## Calculated maximum gap near the Fermi level, change in volume per atom and distance to the site's neighbours for point defects in crystals that contain zinc

Here we collect 9 point defects in crystals that contain zinc and list their maximum gap near the Fermi level, change in volume per atom and distance to the site's neighbours. All values were calculated with r2SCAN, using VASP 6.6.1.

| crystal | crystal structure | defect | max. gap near the Fermi level (eV) | change in volume (%) | mean distance to neighbours (Å) |
|---|---|---|---|---|---|
| Sr2ZnCu2S2O2 | I4/mmm | 25% Cl | 0.5 | 4.807 | 2.91 |
| Zn2Al3GaO8 | R-3m | In-doped, cell of 28 atoms | 3.4 | 3.914 | 2.09 |
| MgZn3S4 | P3m1 | 25% As | 1.0 | 2.800 | 2.47 |
| ZnIn2S4 | I-4 | 25% Sn | 1.2 | 2.503 | 2.58 |
| MgZnO2 | C2/m | H-doped, cell of 36 atoms | 2.9 | 2.163 | 2.22 |
| Zn3CdSeS3 | R3m | 16.7% Au | 1.3 | 1.414 | 2.48 |
| Zn2SiSnN4 | Pc | 12.5% Al | 1.9 | 0.183 | 1.91 |
| MgZn2CdS4 | P3m1 | 6.25% P | 1.7 | −0.053 | 2.43 |
| ZnCdTe2 | P3m1 | P-doped, cell of 36 atoms | 1.2 | −2.131 | 2.49 |

In most cases, going to a crystal with a larger distance to the site's neighbours brings a smaller maximum gap near the Fermi level. ZnIn2S4 with 25% Sn and MgZn3S4 with 25% As run against this: ZnIn2S4 with 25% Sn has the larger distance to the site's neighbours (2.58 Å against 2.47 Å), yet its maximum gap near the Fermi level is larger (1.2 eV against 1.0 eV).